Longitudinal speed of sound and Poisson's ratio of crystals of three elements

For 12 crystals of three elements, the longitudinal speed of sound and Poisson's ratio were calculated with PBEsol. The calculations were run in the unnamed code, and the results are collected in the table.

| crystal | structure | longitudinal speed of sound (km/s) | Poisson's ratio |
|---|---|---|---|
| VWSi4 | P4/mmm | 7.72 | 0.1709 |
| NaCrS2 | R-3m | 5.94 | 0.2501 |
| Ti2TaGe6 | C222 | 5.84 | 0.1909 |
| Hf2SN2 | P6_3/mmc | 5.35 | 0.3096 |
| Y3CdN | Pm-3m | 5.35 | 0.2122 |
| BaAlSi | P-6m2 | 5.12 | 0.1979 |
| GaInS3 | R3c | 4.95 | 0.3656 |
| La5As4P | Immm | 4.63 | 0.2531 |
| Ag2GeO3 | Pmmn | 4.47 | 0.3822 |
| LuPtBi | half-Heusler | 3.47 | 0.3124 |
| CuAgBr2 | P-4m2 | 3.11 | 0.4262 |
| Tl2TeS4 | I4/m | 2.25 | 0.2544 |

Of all crystals in the table, VWSi4 has the lowest Poisson's ratio (0.1709) and CuAgBr2 the highest (0.4262). Crystals with a higher longitudinal speed of sound tend to have a lower Poisson's ratio. This does not hold for every pair. GaInS3 has a higher longitudinal speed of sound than Tl2TeS4 (4.95 km/s against 2.25 km/s), but a higher Poisson's ratio (0.3656 against 0.2544).